Calculated effective hole mass, formation energy and Young's modulus for crystals that contain tungsten

Below are effective hole mass, formation energy and Young's modulus of 12 crystals that contain tungsten. None of the values is measured. They were computed in VASP with PBE+D3(BJ). The formula determines the mean atomic mass. No calculation was involved.

```
crystal     structure  mean atomic mass (u)  hole mass (mₑ)  formation energy (eV/atom)  Young's modulus (GPa)
WMoO4           P-6m2                 57.30           0.494                       -1.90                  148.9
WMo3S8          P-6m2                 60.68           0.717                       -0.99                  112.5
WMoS4           P-6m2                 68.01           0.674                       -0.98                  114.7
W3MoTe2S6          Pm                 91.25           0.842                       -0.72                  102.0
W2TeS3         Pmn2_1                 98.58           0.828                       -0.70                  109.2
WMoSe4          P-6m2                 99.28           0.887                       -0.62                  104.0
W3MoTe2Se6       Pmm2                114.71           0.994                       -0.45                  100.6
W2TeSe3        Pmc2_1                122.03           0.969                       -0.42                  102.5
Cu2WSe2S2        Cmm2                 76.14           0.742                       -0.33                   47.8
WTeSe           P-6m2                130.14           0.580                       -0.28                  104.6
Au2WS4          P-42m                100.86           0.690                       -0.21                   43.3
WMoTe4             Cm                131.70           1.448                       -0.16                   87.2
```

The formation energy and the Young's modulus tend to move in opposite directions. Crystals with a higher formation energy mostly have a lower Young's modulus. WTeSe and W3MoTe2S6 form an exception. WTeSe has a higher formation energy (-0.28 eV/atom against -0.72 eV/atom). Its Young's modulus is higher all the same (104.6 GPa against 102.0 GPa). No crystal here exceeds WMoO4 in Young's modulus, at 148.9 GPa. None falls below Au2WS4, at 43.3 GPa. Down one group: WMoO4 148.9 GPa, WMoS4 114.7 GPa, WMoSe4 104.0 GPa. The Young's modulus falls at each step.